# The minimum direct gaps of crystals that contain sulfur

For 10 crystals that contain sulfur, the minimum direct gaps were calculated with LDA+SOC using GPAW 26.7.0 and are given below. The crystal structures were relaxed beforehand with r2SCAN. The column of mean atomic mass is derived from the formula alone.

| crystal | structure | minimum direct gap (eV) | mean atomic mass (u) |
|---|---|---|---|
| Ge3TeSeS | P3m1 | 0.6 | 76.09 |
| ZnCd3S4 | P3m1 | 0.9 | 66.36 |
| Ga2CuAuS4 | I-4 | 0.3 | 66.03 |
| AgGaS2 | I-42d | 0.9 | 60.43 |
| AlGaCu2Se2S2 | C2 | 0.8 | 55.73 |
| Al2CuAuS4 | I-4 | 1.1 | 55.34 |
| Al2Cu2TeS3 | C2 | 1.1 | 50.60 |
| Mg2InAgS4 | I-42m | 1.5 | 49.94 |
| KMg2InS4 | I-42m | 2.1 | 41.35 |
| LiMg2InS4 | I-42m | 2.5 | 37.33 |

LiMg2InS4 has the largest minimum direct gap in the table at 2.5 eV, while Ga2CuAuS4 has the smallest at 0.3 eV. A higher mean atomic mass mostly goes with a smaller minimum direct gap. ZnCd3S4 departs from this trend: its mean atomic mass of 66.36 u exceeds the 55.73 u of AlGaCu2Se2S2, yet its minimum direct gap of 0.9 eV is larger than the 0.8 eV of AlGaCu2Se2S2. For the 3 crystals that contain indium, the minimum direct gap averages 2.0 eV, compared with 0.8 eV for the rest.